We ran mBJ calculations in VASP for 8 crystals of three elements and report their minimum direct gaps in the following table. The crystal structures were relaxed beforehand with HSE06, a different method from the one used for these values. The mean atomic mass is listed for reference and follows from the formula, not from any calculation.

| crystal | mean atomic mass (u) | minimum direct gap (eV) |
|---|---|---|
| AlCuO2 (P6_3/mmc) | 31 | 3.2 |
| SrSiO3 (cubic perovskite) | 33 | 5.0 |
| TiGeO3 (cubic perovskite) | 34 | 2.7 |
| ZrGeO3 (cubic perovskite) | 42 | 2.6 |
| LuNbO4 (I4_1/a) | 55 | 4.8 |
| Na3AsSe4 (I-43m) | 57 | 1.6 |
| HfGeO3 (cubic perovskite) | 60 | 2.6 |
| Al5Sb3Te3 (Pmm2) | 80 | 1.4 |

In most cases, the crystal with the larger minimum direct gap has the lower mean atomic mass. Compare LuNbO4 and TiGeO3: LuNbO4 has a larger minimum direct gap, 4.8 eV against 2.7 eV, and still its mean atomic mass of 55 u is higher than the 34 u of TiGeO3. SrSiO3 has the largest minimum direct gap in the table, 5.0 eV, and Al5Sb3Te3 the smallest, 1.4 eV.